Below are refractive index and formation energy of 9 crystals that contain selenium. The values come from PBEsol calculations run in VASP 6.6.1.

```
crystal,long-wavelength refractive index,formation energy (eV/atom)
NbCu3Te3Se (R3m),3.2,-0.3096
ZnPbTeSe (P3m1),3.0,-0.3120
ZnPbTeSe (R3m),3.0,-0.3154
Zn2AlAgSe2S2 (Fmm2),2.6,-0.6883
Sr2Cu2SeSF2 (P4mm),2.4,-2.0938
Mg2Zn2SeS3 (Amm2),2.3,-1.0473
Mg3CdSeS3 (P3m1),2.2,-1.1687
Mg8TeSeS6 (Pm),2.1,-1.3053
Na8Se3S (Pm-3m),2.0,-1.0432
```

Formation energy and refractive index tend to rise together: where formation energy is higher, refractive index is usually higher. An exception: Na8Se3S has a higher formation energy than Sr2Cu2SeSF2 (−1.0432 eV/atom, −2.0938 eV/atom), while its refractive index of 2.0 is lower than the 2.4 of Sr2Cu2SeSF2. For the 6 crystals that contain sulfur, the mean refractive index comes to 2.3. The other crystals give 3.1. Refractive index ranges from 2.0 for Na8Se3S to 3.2 for NbCu3Te3Se.